We calculated the minimum direct gap and mean nearest-neighbour distance of 6 crystals of space group R-3 that contain selenium with rev-vdW-DF2, using VASP 6.6.1, and the results are listed below.

```
crystal,minimum direct gap (eV),mean nearest-neighbour distance (Å)
SnAsSe3,0.4,2.5055
AgBiP2Se6,1.2,2.3521
NiPSe3,0.3,2.2954
MnPSe3,0.9,2.3261
Se,1.0,2.4454
CdPSe3,1.3,2.3411
```

Sorting by mean nearest-neighbour distance does not bring any clear order into minimum direct gap for this set. Among these crystals, SnAsSe3 has the largest mean nearest-neighbour distance (2.5055 Å) and NiPSe3 the smallest (2.2954 Å).